Crystals that contain antimony: density, Debye temperature, minimum optical phonon frequency and mean nearest-neighbour distance

The table lists the density, Debye temperature, minimum optical phonon frequency and mean nearest-neighbour distance of 11 crystals that contain antimony. All values were calculated with GFN1-xTB in tblite 0.8.0.

```
crystal      structure  density (g/cm³)  elastic Debye temperature (K)  min. optical phonon at Γ (cm⁻¹)  mean nearest-neighbour distance (Å)
B5SbAsP3           R3m             4.37                         728.73                             81.3                                 2.00
B5SbAs2P2         Imm2             4.86                         682.15                             90.4                                 2.03
Al2Ga2SbP3        Amm2             3.70                         351.50                             31.0                                 2.42
Ga6SbAsP4           Cm             4.32                         323.00                             31.8                                 2.46
AlGa3SbP3         Pmm2             4.00                         318.38                             40.3                                 2.44
Ga4SbAsP2        P-42m             4.58                         292.15                             59.0                                 2.49
Ga6SbAs2P3        P3m1             4.51                         291.78                             26.7                                 2.47
Ga3SbAs2P2          Cm             5.13                         290.69                             43.3                                 2.46
AlGa4SbAs4       I-4m2             4.92                         264.05                             30.9                                 2.49
Ga5SbAs3P          R3m             4.89                         263.60                             25.6                                 2.49
Al3Ga3SbAs5       P3m1             4.62                         261.72                             24.2                                 2.45
```

The Debye temperature of B5SbAsP3 is the highest in this set, at 728.73 K. At the other end, Al3Ga3SbAs5 has a Debye temperature of 261.72 K. In this table, minimum optical phonon frequency and Debye temperature mostly rise together. A few crystals may depart from this. An example against the trend is Ga4SbAsP2. Its minimum optical phonon frequency of 59.0 cm⁻¹ exceeds the 31.0 cm⁻¹ of Al2Ga2SbP3. Its Debye temperature of 292.15 K is nonetheless lower than that of Al2Ga2SbP3, which is 351.50 K.